### Fermi velocity and density of states near the Fermi level computed for crystals that contain oxygen

Calculated Fermi velocity and density of states near the Fermi level of 9 crystals that contain oxygen (revPBE, FLEUR MaX-R8.1). Before these calculations, each structure was relaxed with PBEsol. Mean atomic masses follow from the formulas, not from the calculations.

| crystal | structure | mean atomic mass (u) | mean Fermi velocity (×10⁵ m/s) | DOS within 0.2 eV of the Fermi level (states/eV per atom) |
|---|---|---|---|---|
| NaPbO2 | P4/mmm | 66 | 7.696 | 0.2 |
| CuO | P4_2/mmc | 40 | 3.006 | 0.6 |
| MgCuO2 | P-6m2 | 30 | 2.923 | 0.5 |
| LiVO2 | R-3m | 22 | 2.865 | 0.5 |
| CuO | zinc blende | 40 | 2.810 | 1.2 |
| NaCdO2 | P4/mmm | 42 | 1.947 | 1.0 |
| LiNiO2 | R-3m | 24 | 1.615 | 0.6 |
| NaLiO2 | P4/mmm | 15 | 1.168 | 2.1 |
| NaCaO2 | P4/mmm | 24 | 0.988 | 1.6 |

Of all entries, NaLiO2 has the highest density of states near the Fermi level and NaPbO2 the lowest density of states near the Fermi level, at 2.1 states/eV per atom and 0.2 states/eV per atom. In most cases a crystal with a higher Fermi velocity has a lower density of states near the Fermi level. The trend does not hold for CuO (P4_2/mmc) and LiVO2. CuO (P4_2/mmc) has the higher Fermi velocity, 3.006 ×10⁵ m/s against 2.865 ×10⁵ m/s, but its density of states near the Fermi level is higher, 0.6 states/eV per atom against 0.5 states/eV per atom. The mean density of states near the Fermi level is 1.2 states/eV per atom among the 4 crystals that contain sodium and 0.7 states/eV per atom among the others.